Values of density and volume per atom calculated for elemental crystals

We calculated the density and volume per atom of 8 elemental crystals with BLYP in the unnamed code and list the results below.

| crystal | density (g/cm³) | volume per atom (Å³) |
|---|---|---|
| Sr (bcc) | 2.62 | 55.6 |
| Zr (Pm-3m) | 5.83 | 26.0 |
| Ge (P4_32_12) | 5.11 | 23.6 |
| Ti (bcc) | 4.49 | 17.7 |
| V (bcc) | 6.10 | 13.9 |
| Mn (I4/mmm) | 7.63 | 11.9 |
| Fe (fcc) | 8.67 | 10.7 |
| Be (bcc) | 1.91 | 7.8 |

Across the table, the density varies without evident dependence on the volume per atom. Density equals the mean atomic mass divided by the volume per atom. With mass in u and volume in Å³, multiplying by 1.6605 gives the density in g/cm³. The density ranges from 1.91 g/cm³ for Be to 8.67 g/cm³ for Fe.

BLYP usually gives volumes slightly larger than measured, and therefore densities slightly too low.